**Calculated bulk modulus, elastic constant C33 and shear modulus of crystals of space group P4/mmm**

For 10 crystals of space group P4/mmm, we report the bulk modulus, elastic constant C33 and shear modulus as obtained from calculations with PET-OMat-S, run in UPET.

| crystal | bulk modulus (GPa) | C33 (GPa) | shear modulus (GPa) |
|---|---|---|---|
| CrMoO6 | 115 | 389.37 | 84.5 |
| La2TiGaO6 | 175 | 288.44 | 73.4 |
| Co2RhRu | 172 | 282.41 | 120.6 |
| YGaN2 | 146 | 281.06 | 106.4 |
| NbGaCo2 | 185 | 248.66 | 73.2 |
| NbAl2Co | 156 | 248.13 | 72.8 |
| Al4CoNiRh2 | 175 | 229.22 | 58.1 |
| MnFeNi4Pd2 | 168 | 226.94 | 81.6 |
| TiNiSi2 | 144 | 214.05 | 51.5 |
| Ti6PdPt | 126 | 142.87 | 25.3 |

There is no evident connection between the elastic constant C33 and the bulk modulus of the crystals listed here.